### Computed formation energy, density of states near the Fermi level and mean nearest-neighbour distance for crystals that contain silicon

I calculated the formation energy, density of states near the Fermi level and mean nearest-neighbour distance of 9 crystals that contain silicon with r2SCAN, running VASP 6.6.1, and set out the values in the table below.

\begin{tabular}{lrrr}
\hline
crystal & formation energy (eV/atom) & DOS within 0.2 eV of the Fermi level (states/eV per atom) & mean nearest-neighbour distance (Å) \\
\hline
HfSiGe (F222) & -0.439 & 0.29 & 2.665 \\
VW2Si3Ge3 (I4mm) & -0.117 & 0.28 & 2.591 \\
LuPd2Si2 (I4/mmm) & -0.917 & 0.46 & 2.512 \\
CaSi2 (I4\_1/amd) & -0.395 & 0.25 & 2.556 \\
HgPtSi (half-Heusler) & 0.064 & 0.47 & 2.669 \\
Si3Ge2SnC2 (Amm2) & 0.406 & 0.19 & 2.074 \\
ThSi (NiAs type) & -0.429 & 0.71 & 3.058 \\
GaSi (I-4m2) & 0.364 & 0.41 & 2.582 \\
Zr3TiSi4 (Pm) & -0.914 & 0.26 & 2.571 \\
\hline
\end{tabular}

A higher density of states near the Fermi level goes, in most cases, with a larger mean nearest-neighbour distance. A counterexample: LuPd2Si2 (density of states near the Fermi level 0.46 states/eV per atom, mean nearest-neighbour distance 2.512 Å) and VW2Si3Ge3 (density of states near the Fermi level 0.28 states/eV per atom, mean nearest-neighbour distance 2.591 Å). The density of states near the Fermi level of LuPd2Si2 is higher, yet its mean nearest-neighbour distance is smaller. Among the crystals that contain germanium, of which there are 3, the density of states near the Fermi level averages 0.25 states/eV per atom, while among the rest it averages 0.43 states/eV per atom. No crystal in the table exceeds ThSi in density of states near the Fermi level (0.71 states/eV per atom), and none falls below Si3Ge2SnC2 (0.19 states/eV per atom).